# Defect formation energy and outward shift of the neighbours of point defects in crystals that contain aluminium

Using the unnamed code with PBEsol, I calculated the defect formation energy and outward shift of the neighbours of 16 point defects in crystals that contain aluminium, as listed below.

| crystal | crystal structure | defect | defect formation energy (eV) | mean outward shift of neighbours (Å) |
|---|---|---|---|---|
| Al2GaAs2P | P3m1 | As-on-Al antisite (next to 3 As and 1 P), cell of 24 atoms | 2.266 | 0.11 |
| GaAlSb2 | P3m1 | Al-on-Ga antisite, cell of 36 atoms | -0.017 | 0.01 |
| FeAl2O4 | spinel | O vacancy, cell of 27 atoms | 5.922 | -0.11 |
| Al3Ga2InN6 | Pm | Al vacancy (site 2 of 3), cell of 23 atoms | 8.950 | 0.25 |
| Al3GaAs3P | Pm | Al vacancy (next to 4 As), cell of 31 atoms | 3.851 | -0.29 |
| Ga3AlN4 | P3m1 | Ga vacancy (site 2 of 3), cell of 31 atoms | 7.413 | 0.19 |
| ScAl2InN4 | I-4 | N vacancy, cell of 31 atoms | 3.679 | -0.03 |
| AlGaAsN | P3m1 | Al-on-Ga antisite, cell of 36 atoms | -1.131 | -0.07 |
| Al7Ni | C2/m | Ni vacancy, cell of 31 atoms | 0.698 | 0.04 |
| Zr5Al2C3 | R-3m | Al-on-Zr antisite (site 2 of 3), cell of 30 atoms | 2.139 | -0.01 |
| Al2NiRu | Heusler | Ru vacancy, cell of 31 atoms | 0.784 | -0.07 |
| Al2Co3GeO8 | Imm2 | O vacancy (next to 2 Al and 2 Co), cell of 27 atoms | 4.796 | -0.08 |
| AlGaIn2SbAs3 | Pm | Sb-on-Al antisite, cell of 32 atoms | 1.911 | 0.27 |
| Al10Ni3Rh2 | P4/mmm | Ni-on-Rh antisite, cell of 30 atoms | 0.901 | -0.04 |
| ScAlIn3N5 | R3m | N vacancy (site 1 of 5), cell of 29 atoms | 4.226 | 0.02 |
| AlSi2O6 | C222 | Al vacancy, cell of 35 atoms | 14.800 | -0.12 |

There was no clear trend between the defect formation energy and the outward shift of the neighbours in this set. The smallest outward shift of the neighbours belonged to the Al vacancy in Al3GaAs3P (-0.29 Å) and the largest outward shift of the neighbours to the Sb-on-Al antisite in AlGaIn2SbAs3 (0.27 Å).

All defects were treated as neutral, with energies referenced to exchanging atoms with the pure elements.